## Crystals of space group P4/mmm that contain oxygen: calculated maximum zone-centre phonon frequency without LO shift and formation energy

I calculated maximum zone-centre phonon frequency without LO shift and formation energy for 8 crystals of space group P4/mmm that contain oxygen with SevenNet-0, using SevenNet. The results are collected in the table below. I did not calculate the mean atomic mass. It is taken from the formula of each crystal.

```
crystal    mean atomic mass (u)  max. phonon at Γ, no LO shift (cm⁻¹)  formation energy (eV/atom)
ZrHfCO                       74                                488.29                     -1.6802
LaNbSn2O6                    57                                771.10                     -1.8161
HfTiGe2O6                    47                                808.76                     -2.0544
Ca2NbBiO6                    48                                731.82                     -2.1141
ScTaSn2O6                    56                                738.90                     -2.2627
Ba2NbInO6                    58                                695.74                     -2.5424
CsNdTi2O6                    47                                701.14                     -2.9184
Ca2ScTaO6                    40                                808.99                     -3.0975
```

In most cases a higher maximum zone-centre phonon frequency without LO shift goes along with a lower mean atomic mass. LaNbSn2O6 and CsNdTi2O6 are an exception. LaNbSn2O6 has the higher maximum zone-centre phonon frequency without LO shift (771.10 cm⁻¹ against 701.14 cm⁻¹). Yet its mean atomic mass is higher, at 57 u against 47 u.

These calculations do not show whether all of these crystals can be made, and some of them exist only on paper.